Computed values for films with (010) faces: work function and density of states near the Fermi level

For each of 6 films with (010) faces, the table gives the work function and density of states near the Fermi level as calculated with WC in SIESTA. Each structure had first been relaxed with PBE.

| crystal | crystal structure | film | work function (eV) | DOS within 0.2 eV of the Fermi level (states/eV per atom) |
|---|---|---|---|---|
| CoNi3Pd2(010) | Amm2 | 7.5 Å | 4.7 | 1.5 |
| FeB(010) | – | 7 Å, Fe at the surface | 4.7 | 1.0 |
| NbWMo2(010) | Cmm2 | 4.5 Å | 4.3 | 0.9 |
| TiSi(010) | Cmmm | 6.3 Å | 3.4 | 0.8 |
| TaNbWC3(010) | Imm2 | 6.7 Å | 3.7 | 0.5 |
| Ta2Nb3N5(010) | Amm2 | 22.2 Å | 4.2 | 0.3 |

The work functions and densities of states near the Fermi level broadly rise together: crystals with a larger work function mostly show a higher density of states near the Fermi level. The tendency does not hold for Ta2Nb3N5(010) and TiSi(010). Here the crystal with the larger work function, Ta2Nb3N5(010) (4.2 eV against 3.4 eV), has the lower density of states near the Fermi level (0.3 states/eV per atom against 0.8 states/eV per atom).